Sheets that contain sulfur: mean nearest-neighbour distance, minimum direct gap and energy above the bulk

Calculated mean nearest-neighbour distance, minimum direct gap and energy above the bulk are given for 9 sheets that contain sulfur. The calculations used PBE+D3(BJ) and were run in the unnamed code.

| crystal | form | mean nearest-neighbour distance (Å) | minimum direct gap (eV) | energy above the bulk (J/m²) |
|---|---|---|---|---|
| Sn4Se5S3 | 3 layers | 2.65 | 0.829 | 0.4 |
| Au2SO4 | single layer | 1.66 | 2.086 | 0.3 |
| Bi2TeSeS | single layer | 2.89 | 1.334 | 0.4 |
| ZrSnS4 | 2 layers | 2.56 | 0.908 | 0.4 |
| WS2 | 5 layers | 2.41 | 1.604 | 0.6 |
| GaInS2 | 2 layers | 2.44 | 1.475 | 0.3 |
| ZrHfS4 | 3 layers | 2.54 | 1.001 | 0.4 |
| TaNbWSe4S2 | single layer | 2.49 | 0.309 | 0.6 |
| Al2SeS | 2 layers | 2.38 | 2.544 | 0.3 |

In general, the mean nearest-neighbour distance is smaller where the minimum direct gap is larger. The relation is a tendency, not a rule. Bi2TeSeS and TaNbWSe4S2 do not follow this tendency. Bi2TeSeS has the larger minimum direct gap (1.334 eV against 0.309 eV), but its mean nearest-neighbour distance (2.89 Å) is larger than that of TaNbWSe4S2 (2.49 Å). The minimum direct gap ranges from 0.309 eV for TaNbWSe4S2 to 2.544 eV for Al2SeS.